**Results for films with (001) faces: density of states near the Fermi level and work function**

Each of the 17 films with (001) faces below is given with its density of states near the Fermi level and work function. These were calculated with PBE in SIESTA 5.4.2. The structures were not relaxed with the method used here. They were relaxed with PBEsol first.

```
crystal        crystal structure                    film  DOS within 0.2 eV of the Fermi level (states/eV per atom)  work function (eV)
Ni2SiGe(001)                P2_1                   4.6 Å                                                       0.42                 4.4
Ta2WSi6(001)                C222                  19.6 Å                                                       0.49                 3.9
BeAu(001)                  P2_13                   4.7 Å                                                       0.39                 4.9
Al3Rh2Ir(001)               C2/m                  12.6 Å                                                       0.29                 4.8
WSi2(001)                 I4/mmm                   3.9 Å                                                       1.11                 4.4
Ag(001)                      fcc                  12.2 Å                                                       0.25                 4.1
HfN(001)               rock salt                  11.2 Å                                                       0.31                 2.0
NiB(001)                    Cmcm                   8.9 Å                                                       0.29                 5.1
GaRu2Bi(001)                P2_1                   5.1 Å                                                       0.65                 3.8
LiGe(001)               I4_1/amd                  22.9 Å                                                       0.19                 3.2
WMo2(001)                   Fmmm                  13.3 Å                                                       0.76                 4.1
Ni2Pt(001)                  Immm                  11.6 Å                                                       1.63                 4.0
YSb(001)                       –  12 Å, Y at the surface                                                       0.14                 3.9
Cu4Pt(001)                  Immm                  13.0 Å                                                       0.38                 4.0
TiGe2(001)                  Fddd                  10.9 Å                                                       0.72                 3.8
NiSi(001)                   Pnma                   8.3 Å                                                       0.44                 4.2
TiMo2Si6(001)               C222                  12.9 Å                                                       0.45                 4.2
```

No clear link between density of states near the Fermi level and work function appears in these data.